Debye temperature, bulk modulus and maximum zone-centre phonon frequency without LO shift for a set of crystals that contain platinum

This entry records calculated Debye temperature, bulk modulus and maximum zone-centre phonon frequency without LO shift for 10 crystals that contain platinum. All values were obtained with PET-OMat-S as implemented in UPET.

```
crystal       structure  elastic Debye temperature (K)  bulk modulus (GPa)  max. phonon at Γ, no LO shift (cm⁻¹)
Hf4PtSnC4          P3m1                          220.1              126.21                                   657
TiAgPt2           P-6m2                          226.5              138.79                                   284
Fe3Pt        Cu3Au type                          260.1              133.41                                   264
AlCuPt             Imma                          301.4              153.58                                   381
Fe2Co7Pt           P3m1                          336.3              159.54                                   277
FeNiPt2            P2/m                          339.4              139.71                                   240
Fe2Ni2Pd3Pt        Amm2                          353.6              150.52                                   229
FeNiPtW            P4mm                          355.3              219.88                                   240
CoPt3Si4             Pm                          359.8              180.97                                   441
VPd2PtSi4            Pm                          362.9              150.28                                   387
```

Crystals with a higher bulk modulus tend to have a higher Debye temperature as well. The tendency does not hold for Fe2Co7Pt and VPd2PtSi4. Although the bulk modulus of Fe2Co7Pt is higher (159.54 GPa, compared with 150.28 GPa), its Debye temperature of 336.3 K is lower than the 362.9 K of VPd2PtSi4. The same departure is seen for AlCuPt relative to FeNiPt2. Although AlCuPt has the higher bulk modulus (153.58 GPa against 139.71 GPa for FeNiPt2), its Debye temperature, 301.4 K, is lower than that of FeNiPt2, which is 339.4 K. For TiAgPt2 and FeNiPt2 the bulk modulus is 138.79 GPa and 139.71 GPa, nearly equal, whereas the Debye temperature is clearly different, 226.5 K and 339.4 K.